## Data set: mean nearest-neighbour distance and density of crystals that contain gallium

We calculate the mean nearest-neighbour distance and density of 10 crystals that contain gallium with MACE-MPA-0, running MACE 0.3.16, and collect the results in this table. Unlike the other columns, the mean atomic mass follows from the formula rather than from the calculations.

```
crystal         structure  mean nearest-neighbour distance (Å)  density (g/cm³)  mean atomic mass (u)
GaAlSb2              P3m1                               2.6857              4.7                 85.06
Al2Ga3InSb4As2         C2                               2.7499              6.1                 84.57
SrGa2Se4             Cccm                               2.5623              4.6                 77.56
GaIn4P5              Imm2                               2.5114              4.4                 68.39
Y3Ga2N5              R-3m                               2.3228              6.2                 47.62
Zn4Al7Ga              R3m                               2.5816              4.1                 43.34
MgAlGa3CdO8           R3m                               1.9857              5.4                 35.78
Al4GaIn3O12            R3                               1.9354              5.8                 35.70
Ti2AlGa3O9          P-3m1                               1.9377              4.3                 31.73
AlGa2BN4               Cm                               1.7517              4.9                 29.16
```

As a rule, though not without exceptions, the mean nearest-neighbour distance is larger where the mean atomic mass is higher. Compare GaIn4P5 with Zn4Al7Ga: GaIn4P5 has a higher mean atomic mass (68.39 u against 43.34 u), and still its mean nearest-neighbour distance is smaller (2.5114 Å against 2.5816 Å). The mean nearest-neighbour distance ranges from 1.7517 Å for AlGa2BN4 to 2.7499 Å for Al2Ga3InSb4As2.